Below are 19 crystals that contain selenium. For each one the table gives the elastic constant C11, Young's modulus and longitudinal speed of sound, as calculated with MACE-MPA-0 in MACE.

| crystal | structure | C11 (GPa) | Young's modulus (GPa) | longitudinal speed of sound (km/s) |
|---|---|---|---|---|
| FeCuSe2 | P3m1 | 61.81 | 31.53 | 3.6 |
| Hg4Te2SeS | P3m1 | 58.23 | 36.78 | 2.8 |
| Mg2HgSeS2 | P3m1 | 75.10 | 39.50 | 4.0 |
| MgHgSe2 | P3m1 | 63.43 | 40.25 | 3.4 |
| LaScB2Se6 | R-3 | 83.38 | 43.21 | 4.0 |
| Mg3HgSeS3 | P3m1 | 75.56 | 45.43 | 4.5 |
| Mg2ZnCdSe4 | I-42m | 60.90 | 47.93 | 4.1 |
| Zn3Cd2Se4S | R3m | 81.21 | 52.38 | 3.9 |
| MgPbTeSe | R3m | 69.12 | 54.60 | 3.3 |
| PbSe | rock salt | 97.29 | 56.55 | 3.0 |
| Al4FeHgSe8 | F-43m | 78.59 | 59.52 | 4.2 |
| Al3GaSe6 | R3 | 111.40 | 67.50 | 4.5 |
| Mg2ZnCdSe4 | R-3m | 101.98 | 71.86 | 4.3 |
| LaSe | rock salt | 162.27 | 83.93 | 4.2 |
| PtSe2 | Pa-3 | 144.31 | 85.41 | 3.7 |
| Mg6ZnSe7 | R-3m | 115.32 | 94.52 | 5.1 |
| ScSe | rock salt | 187.17 | 97.94 | 4.9 |
| TiCdSeO2 | P4/mmm | 326.23 | 126.41 | 5.4 |
| CaTiSeO2 | P4/mmm | 278.84 | 142.83 | 6.5 |

On the whole, elastic constant C11 and Young's modulus go together here: where the elastic constant C11 is higher, the Young's modulus is usually higher too. Exceptions exist. Take Mg2HgSeS2: its elastic constant C11, 75.10 GPa, is higher than that of Mg2ZnCdSe4 (I-42m), 60.90 GPa. Yet its Young's modulus, 39.50 GPa, is lower than that of Mg2ZnCdSe4 (I-42m), 47.93 GPa. The 5 crystals that contain mercury have a mean Young's modulus of 44.30 GPa. The rest average 75.47 GPa. At the top end of the Young's modulus range sits CaTiSeO2 with 142.83 GPa, and at the bottom end sits FeCuSe2 with 31.53 GPa. Calculations of this kind say nothing about whether all these crystals can be made. Some of them exist only as predictions.